Computed values of density of states near the Fermi level, band gap, formation energy and volume per atom for crystals of space group P4mm

The table below contains 10 crystals of space group P4mm, together with their density of states near the Fermi level, band gap, formation energy and volume per atom as calculated in the unnamed plane-wave code with r2SCAN+rVV10.

```
crystal,DOS within 0.2 eV of the Fermi level (states/eV per atom),band gap (eV),formation energy (eV/atom),volume per atom (Å³)
ZrTaNbRu3,0.8,0.0,-0.42,16.16
HfTaNbRu3,0.8,0.0,-0.47,15.99
ZnGeSe2,0.2,0.0,-0.08,23.66
Zr2Nb2CN3,0.3,0.0,-1.48,11.50
TiTaNbRu3,0.7,0.0,-0.49,15.22
LaYCu2Sb4,0.3,0.0,-0.78,23.63
Nb2V2CN3,0.7,0.0,-1.03,9.87
Hf2Nb2CN3,0.3,0.0,-1.48,11.31
CdSnTe2,0.3,0.0,-0.07,32.77
Al3NiRhRu,0.3,0.0,-0.87,12.70
```

The volume per atom ranges from 9.87 Å³ for Nb2V2CN3 to 32.77 Å³ for CdSnTe2. As a general tendency, the formation energy is higher where the volume per atom is larger. One exception concerns LaYCu2Sb4 and HfTaNbRu3. The volume per atom is larger for LaYCu2Sb4 (23.63 Å³) than for HfTaNbRu3 (15.99 Å³), while the formation energy of LaYCu2Sb4, at -0.78 eV/atom, is lower than that of HfTaNbRu3, at -0.47 eV/atom. The series TiTaNbRu3 15.22 Å³, ZrTaNbRu3 16.16 Å³, HfTaNbRu3 15.99 Å³ exchanges one element for the next member of its group, but the volume per atom does not change monotonically along it. For the 6 crystals that contain niobium, the volume per atom averages 13.34 Å³. The other crystals average 23.19 Å³.